### Density, volume per atom and density of states near the Fermi level of crystals that contain sulfur

For 16 crystals that contain sulfur, the density, volume per atom and density of states near the Fermi level were calculated with rev-vdW-DF2 using VASP, and the results are collected in the table below.

```
crystal     structure  density (g/cm³)  volume per atom (Å³)  DOS within 0.2 eV of the Fermi level (states/eV per atom)
ZnGeS2           P4mm             4.01                  21.0                                                       0.15
PtSnTe2S2        P2/m             7.01                  25.0                                                       0.23
VWSe2S2         P-6m2             6.68                  18.9                                                       0.27
ZnGeSeS          Amm2             5.07                  20.4                                                       0.30
MoSnS4           P2/m             4.60                  20.6                                                       0.39
ReSn2Se3S3       P3m1             6.12                  22.8                                                       0.41
VSnSe2S2         P3m1             4.98                  21.8                                                       0.42
TaMoSeS3         P3m1             6.49                  19.3                                                       0.43
NbCrSe2S2        P2/m             5.20                  19.5                                                       0.44
ZrVSe3S          P3m1             5.26                  21.6                                                       0.45
NbCrSe2S2        P3m1             5.38                  18.9                                                       0.54
TaSnTe2S2       P-6m2             7.00                  24.5                                                       0.57
ScS         NiAs type             3.59                  17.8                                                       0.60
Ga2FeS4         P-3m1             3.86                  19.9                                                       0.61
NbPtSe2S2       P-6m2             7.11                  19.9                                                       0.70
Ta2ReSe4S2       P3m1             8.02                  21.3                                                       0.74
```

The highest density of states near the Fermi level in the table belongs to Ta2ReSe4S2 (0.74 states/eV per atom). The lowest density of states near the Fermi level belongs to ZnGeS2 (0.15 states/eV per atom). The density of states near the Fermi level and the volume per atom do not appear to be related in any consistent way here.

These results do not establish that all the crystals listed can be made, and some of them exist only on paper.